Effective electron mass and band gap of crystals that contain iodine: calculated values

Calculations were carried out with VASP at the r2SCAN level for 11 crystals that contain iodine. The effective electron mass and band gap obtained are listed below.

```
crystal             electron mass (mₑ)  band gap (eV)
CsRbSiI5Br (Imm2)                 0.33            0.6
CsBaI3 (Pnma)                     1.03            4.2
KTlPb2I6 (C2/m)                   0.42            2.6
InPbI3 (Cmcm)                     0.37            2.2
GaI3O9 (P6_3)                     0.83            3.9
K2AgI3 (P-3m1)                    0.33            3.1
CsGeIBr2 (Amm2)                   0.14            1.0
Sr2IBrCl2 (P-6m2)                 0.47            3.5
Cs2SnI4BrCl (I4mm)                0.34            0.8
CsGeI3 (P4/mbm)                   0.10            0.6
Li4IBr3 (Pm-3m)                   0.36            5.7
```

The mean band gap is 1.4 eV for the 5 crystals that contain caesium and 3.5 eV for those that do not. Where the effective electron mass is larger, the band gap is mostly larger too. Not every pair fits. For Sr2IBrCl2 the effective electron mass is 0.47 mₑ and the band gap is 3.5 eV. For Li4IBr3 they are 0.36 mₑ and 5.7 eV. The band gap of Sr2IBrCl2 is smaller, although its effective electron mass is larger. An exception is likewise recorded for InPbI3 relative to K2AgI3. The larger effective electron mass belongs to InPbI3, at 0.37 mₑ against 0.33 mₑ, yet a band gap of 2.2 eV is obtained for InPbI3, which is smaller than the 3.1 eV of K2AgI3.